This table contains calculated band gaps for 9 crystals of space group I4/mmm that contain oxygen. Method: HSE06@PBE. Code: GPAW. Crystal structures were relaxed beforehand with PBE. Unlike the other columns, the mean atomic mass requires no calculation beyond the formula.

| crystal | mean atomic mass (u) | band gap (eV) |
|---|---|---|
| Al2O3 | 20 | 6.1 |
| Ca4TaNbAl2O12 | 34 | 3.3 |
| NaAgO | 49 | 2.3 |
| Ca4Sb2O | 60 | 1.8 |
| Sr4P2O | 61 | 2.1 |
| Ba4Zr2Hf2S11O | 73 | 1.6 |
| Ba2HfO4 | 74 | 5.0 |
| Bi2SO2 | 96 | 1.6 |
| Bi2SeO2 | 106 | 1.1 |

The table shows a broad inverse relation between band gap and mean atomic mass: a larger band gap usually accompanies a lower mean atomic mass. The trend does not hold for Ba2HfO4 relative to Ca4Sb2O: band gap 5.0 eV against 1.8 eV, mean atomic mass 74 u against 60 u. The crystal with the larger band gap thus has the higher mean atomic mass.